For 9 aluminium vacancies, the table gives the maximum shift of a host atom, defect formation energy and outward shift of the neighbours as calculated in UPET at the PET-OMat-S level.

| crystal | crystal structure | defect | max. shift of a host atom (Å) | defect formation energy (eV) | mean outward shift of neighbours (Å) |
|---|---|---|---|---|---|
| Zr2Al | I4/mcm | Al vacancy, cell of 23 atoms | 0.04 | 2.1 | -0.01 |
| AlP | zinc blende | Al vacancy, cell of 31 atoms | 0.04 | 4.1 | -0.04 |
| TiAl5CoMo | P4/mmm | Al vacancy (next to 8 Al and 4 Mo), cell of 31 atoms | 0.10 | 2.0 | -0.04 |
| Al3BN4 | P-42m | Al vacancy (site 2 of 2), +2.4% biaxial strain in the (001) plane, cell of 31 atoms | 0.20 | 7.7 | 0.18 |
| Al2GaN3 | P6_3mc | Al vacancy (site 2 of 2), cell of 47 atoms | 0.23 | 8.7 | 0.22 |
| Al7Cu | C2/m | Al vacancy (site 3 of 4), cell of 23 atoms | 0.23 | 0.6 | -0.04 |
| Al4C3 | R-3m | Al vacancy (1-fold site), cell of 27 atoms | 0.26 | 4.0 | 0.23 |
| ScAl2BiO6 | R3 | Al vacancy (site 2 of 2), cell of 39 atoms | 0.28 | 9.3 | 0.18 |
| InAlN2 | P3m1 | Al vacancy (site 1 of 2), cell of 31 atoms | 0.30 | 7.7 | 0.27 |

Compared pair by pair, the crystal whose outward shift of the neighbours is larger usually has the larger maximum shift of a host atom too. The Al vacancy in Zr2Al and the Al vacancy in Al7Cu run counter to this tendency. The outward shift of the neighbours of the Al vacancy in Zr2Al (-0.01 Å) exceeds that of the Al vacancy in Al7Cu (-0.04 Å), whereas the maximum shift of a host atom of the Al vacancy in Zr2Al (0.04 Å) is smaller than that of the Al vacancy in Al7Cu (0.23 Å). Only neutral defects are considered. Their energies assume that atoms are exchanged with the pure elements.